**Calculated volume per atom and density for crystals that contain oxygen**

This table contains calculated values of the volume per atom and density for 19 crystals that contain oxygen. The calculations were made with PBE in the unnamed code. The mean atomic mass is not a calculated result but follows from the formula.

| crystal | mean atomic mass (u) | volume per atom (Å³) | density (g/cm³) |
|---|---|---|---|
| TaTlO4 (P4/mmm) | 74.89 | 11.6 | 10.72 |
| PbO3 (I4/mmm) | 63.80 | 11.8 | 8.99 |
| PbO2 (Fd-3m) | 79.73 | 18.2 | 7.28 |
| LiTa2O5 (P-62m) | 56.10 | 14.1 | 6.62 |
| Cd2BiO2 (P6/mmm) | 93.16 | 23.8 | 6.50 |
| Zn2Cd3O5 (I-4m2) | 54.80 | 14.9 | 6.11 |
| MgZn4O (P4/nmm) | 50.30 | 13.9 | 6.01 |
| Al3Bi2O (Amm2) | 85.82 | 23.9 | 5.97 |
| Zn5CdO6 (P-4m2) | 44.61 | 13.0 | 5.71 |
| TiSn2O6 (C2) | 42.36 | 12.6 | 5.56 |
| Cd2SO (P-4m2) | 68.22 | 21.0 | 5.39 |
| CuCrO2 (chalcopyrite) | 36.88 | 11.9 | 5.14 |
| SrO (Cm) | 51.81 | 17.6 | 4.89 |
| Be2CdO3 (P-3m1) | 29.74 | 10.3 | 4.82 |
| SnO2 (Ama2) | 50.24 | 23.3 | 3.58 |
| AlO2 (P4_2/nnm) | 19.66 | 11.1 | 2.95 |
| ZnBe2SO3 (Cm) | 23.35 | 14.0 | 2.77 |
| Si3O2 (P-4m2) | 23.25 | 14.0 | 2.77 |
| CO2 (P4_2/nmc) | 14.67 | 9.1 | 2.67 |

The density ranges from 2.67 g/cm³ for CO2 to 10.72 g/cm³ for TaTlO4. A tendency is seen for the mean atomic mass to be higher in crystals whose density is higher. This does not hold for PbO3 and Al3Bi2O. The density of PbO3 is higher, 8.99 g/cm³ against 5.97 g/cm³, while its mean atomic mass is lower, 63.80 u against 85.82 u. Although the atoms of Al3Bi2O are heavier on average than those of PbO3, its density is lower. The atoms of Al3Bi2O take up more room: 23.9 Å³ per atom, against 11.8 Å³. MgZn4O and Cd2SO also run counter to the tendency, since for MgZn4O a higher density (6.01 g/cm³ vs. 5.39 g/cm³ for Cd2SO) is accompanied by a lower mean atomic mass (50.30 u vs. 68.22 u for Cd2SO). For Cd2SO, heavier atoms are combined with a lower density than for MgZn4O. The explanation lies in the volume per atom, which is 21.0 Å³ for Cd2SO and only 13.9 Å³ for MgZn4O. Despite almost equal values of density, 6.01 g/cm³ for MgZn4O and 5.97 g/cm³ for Al3Bi2O, the mean atomic mass is 50.30 u for the one and 85.82 u for the other.

Compared with measurement, volumes are usually slightly overestimated by PBE, and densities slightly underestimated.